## Mean nearest-neighbour distance and density for a set of crystals that contain magnesium

For 8 crystals that contain magnesium, the mean nearest-neighbour distance and density below were computed with CHGNet 0.3.0 using the chgnet package. The mean atomic mass is not a calculated result but follows from the formula.

```
crystal,mean atomic mass (u),mean nearest-neighbour distance (Å),density (g/cm³)
MgMn6Sn6 (P6/mmm),82.0,2.76,7.7
Sr4MgTi3O10 (I-4m2),37.7,2.12,4.6
MgNi3C (Pm-3m),42.5,2.05,6.5
MgCo3C (Pm-3m),42.6,2.04,6.6
MgCo2O3 (P3m1),31.7,1.99,4.3
MgCu2O3 (Pmmn),33.2,1.95,5.3
MgVO3 (Cmcm),24.6,1.85,2.8
NaMgBO3 (C2/c),17.7,1.70,2.8
```

Broadly, mean atomic mass and mean nearest-neighbour distance rise together, so a higher mean atomic mass usually means a larger mean nearest-neighbour distance. The trend fails for MgCo3C against Sr4MgTi3O10. With the higher mean atomic mass (42.6 u against 37.7 u), MgCo3C has the smaller mean nearest-neighbour distance (2.04 Å against 2.12 Å). MgMn6Sn6 has the largest mean nearest-neighbour distance in the table, 2.76 Å, and NaMgBO3 the smallest, 1.70 Å.